The following table gives the minimum direct gap and surface energy relative to the bulk and H2 of 7 films that contain silicon, as calculated with PBEsol in GPAW.

```
crystal       crystal structure             film  minimum direct gap (eV)  surface energy against bulk and H2 (J/m²)
Si2Sn(010)                 Imm2  6.1 Å, H-capped                    1.026                                       0.31
SiGe3(11-20)                R3m  6.0 Å, H-capped                    1.411                                       0.31
SiGe2(001)                 C2/c  9.7 Å, H-capped                    0.878                                       0.25
SiGe5(100)                I-4m2  8.0 Å, H-capped                    1.100                                       0.34
Si4GeSn(010)               Imm2  6.0 Å, H-capped                    1.006                                       0.22
SiSn(100)                  Imm2  6.3 Å, H-capped                    1.305                                       0.24
Si3Ge(100)                 Fmm2  7.8 Å, H-capped                    1.259                                       0.24
```

The surface energy relative to the bulk and H2 was highest for SiGe5(100), at 0.34 J/m², and lowest for Si4GeSn(010), at 0.22 J/m². The surface energy relative to the bulk and H2 did not follow the minimum direct gap in any recognizable way among these crystals. Although the minimum direct gap of Si2Sn(010), 1.026 eV, was close to that of Si4GeSn(010), 1.006 eV, their surface energy relative to the bulk and H2 differed markedly, at 0.31 J/m² and 0.22 J/m².